**Films that contain barium and their computed band gap and mean nearest-neighbour distance**

Here we gather the calculated band gap and mean nearest-neighbour distance of 11 films that contain barium. Every value was obtained with PBE using GPAW 26.7.0.

```
crystal           crystal structure                    film  band gap (eV)  mean nearest-neighbour distance (Å)
BaCd2TeC(11-20)                P3m1                   6.6 Å           0.74                                2.466
BaZnPF(100)                  P4/nmm                   8.3 Å           1.20                                2.485
BaAg2SnS4(001)                 I222                   4.2 Å           1.90                                2.522
BaSeS(010)                       Cc                   4.9 Å           1.67                                2.523
BaZrS3(100)                    Pnma                  10.8 Å           1.00                                2.610
BaPd2As2(100)                I4/mmm                   4.5 Å           0.00                                2.632
BaLi2Si(100)                   Pmmn                   4.7 Å           0.15                                2.730
BaPbSeS(11-20)                  R3m                   6.8 Å           1.19                                2.809
BaCd2As2(10-11)               P-3m1                   7.1 Å           0.67                                2.815
Ba6AlIn2As3(010)                  –  8 Å, In at the surface           0.00                                3.062
Ba2Sn(010)                     Pnma                   5.7 Å           0.00                                3.420
```

Although BaZrS3(100) and BaPd2As2(100) hardly differ in mean nearest-neighbour distance (2.610 Å and 2.632 Å), they are clearly apart in band gap, the values being 1.00 eV for BaZrS3(100) and 0.00 eV for BaPd2As2(100). Crystals with a larger mean nearest-neighbour distance tend to have a smaller band gap, although this is a tendency rather than a strict rule. A counterexample is provided by BaSeS(010), whose mean nearest-neighbour distance of 2.523 Å is larger than the 2.466 Å of BaCd2TeC(11-20), while its band gap (1.67 eV) is nevertheless larger than the 0.74 eV of BaCd2TeC(11-20). A further exception is BaCd2As2(10-11): its mean nearest-neighbour distance of 2.815 Å is larger than the 2.632 Å of BaPd2As2(100), yet its band gap, 0.67 eV, is larger than that of BaPd2As2(100), 0.00 eV. The 4 crystals that contain sulfur have a mean band gap of 1.44 eV, compared with 0.39 eV for the remaining ones.